## Calculated band gap and ionisation energy of films with (110) faces

We calculated the band gap and ionisation energy of 12 films with (110) faces with HSE06@PBE, using GPAW 26.7.0. The results are collected in the table. We took the crystal structures from an earlier relaxation with PBEsol.

| crystal | crystal structure | film | band gap (eV) | ionisation energy (eV) |
|---|---|---|---|---|
| GeSnO4(110) | I4_1md | 4.6 Å | 3.67 | 9.518 |
| In2Ge2O7(110) | C2/m | 10.5 Å | 3.44 | 8.818 |
| TaGaO4(110) | I4_1/amd | 6.8 Å | 4.80 | 8.799 |
| SrCaF4(110) | – | 8 Å, Ca at the surface | 7.65 | 8.671 |
| ZnSe(110) | zinc blende | 12.0 Å | 2.74 | 6.345 |
| LiI(110) | rock salt | 10.5 Å | 4.46 | 6.279 |
| AlP(110) | zinc blende | 5.8 Å | 1.07 | 6.053 |
| HfNF(110) | half-Heusler | 9.1 Å | 4.27 | 5.766 |
| MgS(110) | rock salt | 9.2 Å | 2.48 | 5.640 |
| GaAlAs2(110) | Pmn2_1 | 7.2 Å | 1.06 | 4.680 |
| BaS(110) | – | 11 Å, Ba at the surface | 2.59 | 4.383 |
| Li3Sb(110) | Fm-3m | 4.6 Å | 1.03 | 3.666 |

The largest band gap in the table belongs to SrCaF4(110), at 7.65 eV. The smallest belongs to Li3Sb(110), at 1.03 eV. Crystals with a higher ionisation energy mostly have a larger band gap as well. The tendency does not hold for GeSnO4(110) and SrCaF4(110). With 9.518 eV against 8.671 eV, GeSnO4(110) has the higher ionisation energy, but with 3.67 eV against 7.65 eV, its band gap is smaller. We also find the tendency broken for In2Ge2O7(110) relative to LiI(110). Even though the ionisation energy of In2Ge2O7(110) is higher (8.818 eV, against 6.279 eV for LiI(110)), the computed band gap of In2Ge2O7(110), 3.44 eV, is smaller than the 4.46 eV obtained for LiI(110).